For 10 crystals that contain arsenic, the table gives the volume per atom and maximum atomic spin moment. These values come from calculations with PBE+U, carried out in VASP. The column for mean atomic mass is determined by the formula alone, not by the calculations.

```
crystal	volume per atom (Å³)	mean atomic mass (u)	max. spin moment of an atom (μB)
Mn2CrAsO7 (Cm)	12.7	32	4.39
MnFe2As2O10 (Fddd)	12.0	32	4.62
K2MnAs2O7 (P-42_1m)	17.8	33	4.60
Co3As4O14 (P-1)	12.7	33	3.09
MnCuAs2O7 (C2)	13.0	35	4.48
MnAs2O4 (P4_2/mbc)	16.1	38	4.60
CsFeAs3O9 (P-6c2)	17.1	40	4.20
CsCoAs3O9 (P1)	16.6	40	2.75
GdCo4As2 (P4_2/mnm)	14.1	78	6.91
EuSiAs (Pnma)	26.5	85	6.72
```

Between the maximum atomic spin moment and the mean atomic mass there is no clear relation in this table. No crystal in the table exceeds GdCo4As2 in maximum atomic spin moment, which reaches 6.91 μB there, and none falls below CsCoAs3O9, at 2.75 μB.